Computed values for elemental crystals: Debye temperature, mean nearest-neighbour distance and estimated Vickers hardness

Calculations with PET-MAD-S 1.6 in UPET 0.3.1 gave the Debye temperature, mean nearest-neighbour distance and estimated Vickers hardness of 11 elemental crystals. The table below shows the results.

| crystal | elastic Debye temperature (K) | mean nearest-neighbour distance (Å) | estimated Vickers hardness (GPa) |
|---|---|---|---|
| C (P6_3/mmc) | 2153.83 | 1.5377 | 74.51 |
| C (diamond) | 2141.64 | 1.5400 | 73.64 |
| Si (Ia-3) | 627.22 | 2.3245 | 9.72 |
| Si (diamond) | 596.53 | 2.3577 | 8.46 |
| Si (P6_3/mmc) | 594.40 | 2.3564 | 8.38 |
| Si (Cmcm) | 565.28 | 2.3495 | 7.39 |
| Ge (R-3) | 324.06 | 2.4676 | 6.41 |
| Ge (P4_32_12) | 322.55 | 2.4893 | 6.37 |
| Ge (Ia-3) | 321.30 | 2.4329 | 6.26 |
| Ge (diamond) | 304.17 | 2.4631 | 5.42 |
| Sn (diamond) | 187.40 | 2.8496 | 2.88 |

The Debye temperature of C (P6_3/mmc) is 2153.83 K. This is the highest value in the table. The Debye temperature of Sn is the lowest, at 187.40 K. In this table, ranking by estimated Vickers hardness gives exactly the order found by ranking by Debye temperature. Averaged over the 4 crystals that contain germanium, the Debye temperature is 318.02 K. Averaged over the others, it is 980.90 K.